Crystals of space group I-43d compared by density and volume per atom

Calculations with LDA in VASP give the density and volume per atom shown here. The set holds 7 crystals of space group I-43d. Unlike the other values, the mean atomic mass is not computed. It is read off the formula.

```
crystal  mean atomic mass (u)  density (g/cm³)  volume per atom (Å³)
La4Bi3                  168.9             8.74                  32.1
Cu3As                    66.4             8.45                  13.0
Zr3As4                   81.9             7.35                  18.5
Ba4Bi3                  168.0             6.94                  40.2
Sr4Bi3                  139.6             6.67                  34.7
Zr3P4                    56.8             5.65                  16.7
Si3N4                    20.0             3.51                   9.5
```

The largest volume per atom belongs to Ba4Bi3 (40.2 Å³). The smallest volume per atom belongs to Si3N4 (9.5 Å³). In most cases, the mean atomic mass is higher when the volume per atom is larger. This is a tendency, not a law. One exception is Ba4Bi3 compared with La4Bi3. The volume per atom of Ba4Bi3 is larger (40.2 Å³ against 32.1 Å³). Its mean atomic mass, 168.0 u, is still lower than the 168.9 u of La4Bi3. Of the crystals listed, 3 contain bismuth. On average their volume per atom is 35.7 Å³, against 14.4 Å³ for the rest.